The table below lists the effective electron mass and effective hole mass of 8 single layers, all of which were calculated with PBE+D3(BJ) in VASP.

| crystal | electron mass (mₑ) | hole mass (mₑ) |
|---|---|---|
| Sb2Se3 | 0.1 | 0.590 |
| GaTlTeSe | 0.1 | 3.175 |
| Ti2BrN2Cl | 0.2 | 0.200 |
| BiSbSe2I2 | 0.3 | 1.226 |
| Sb2Te3 | 0.1 | 0.223 |
| Bi2Sb2Te3S3 | 0.1 | 0.769 |
| HfNCl | 0.4 | 0.369 |
| InSbSe3 | 0.1 | 0.378 |

Of all the crystals in the table, GaTlTeSe has the largest effective hole mass at 3.175 mₑ, while Ti2BrN2Cl has the smallest effective hole mass at 0.200 mₑ. In this table, the effective hole mass and the effective electron mass do not seem to be related in any clear way. A mean effective hole mass of 1.342 mₑ is found for the 4 crystals that contain selenium, against 0.390 mₑ for all the others.